Band gap and volume per atom of crystals that contain tellurium

The table below lists 16 crystals that contain tellurium with their band gap and volume per atom. All values were calculated with PBEsol in the unnamed code.

<table>
<tr><th>crystal</th><th>structure</th><th>band gap (eV)</th><th>volume per atom (Å³)</th></tr>
<tr><td>MgGa2TeSe3</td><td>P1</td><td>1.622</td><td>26.598</td></tr>
<tr><td>Hg5TeSe4</td><td>I-4m2</td><td>0.000</td><td>29.940</td></tr>
<tr><td>MgTe</td><td>NiAs type</td><td>0.842</td><td>25.767</td></tr>
<tr><td>Cd3HgTe4</td><td>P-43m</td><td>0.247</td><td>34.233</td></tr>
<tr><td>Li2HgPbTe4</td><td>I-42m</td><td>0.000</td><td>32.572</td></tr>
<tr><td>PbTe</td><td>zinc blende</td><td>0.446</td><td>46.769</td></tr>
<tr><td>GaInTeSe</td><td>Ima2</td><td>0.000</td><td>26.611</td></tr>
<tr><td>V2SbTeS</td><td>P2_1/m</td><td>0.000</td><td>18.867</td></tr>
<tr><td>LiBiTeO6</td><td>Imma</td><td>0.325</td><td>15.502</td></tr>
<tr><td>K3NaTe2O8</td><td>P-3m1</td><td>2.566</td><td>17.468</td></tr>
<tr><td>ZnCd2Hg3Te3S3</td><td>Cm</td><td>0.000</td><td>28.478</td></tr>
<tr><td>Nb2TeC</td><td>Imm2</td><td>0.000</td><td>16.070</td></tr>
<tr><td>KLuTe2</td><td>I4/mcm</td><td>1.515</td><td>34.624</td></tr>
<tr><td>NbTeS</td><td>F-43m</td><td>0.000</td><td>23.869</td></tr>
<tr><td>Cd2Cu4Sn2Te7S</td><td>Cm</td><td>0.000</td><td>28.218</td></tr>
<tr><td>PtTeSe</td><td>P-3m1</td><td>0.000</td><td>21.824</td></tr>
</table>

In this table, the volume per atom and the band gap show no clear relation. Compare Cd3HgTe4 and KLuTe2: with a volume per atom of 34.233 Å³ and 34.624 Å³, they are very close, yet the band gap is 0.247 eV for one and 1.515 eV for the other. The largest volume per atom in the table belongs to PbTe, with 46.769 Å³, and the smallest to LiBiTeO6, with 15.502 Å³.

Not all of these crystals may be possible to make, and calculations of this kind can't tell us which. Some exist only on paper.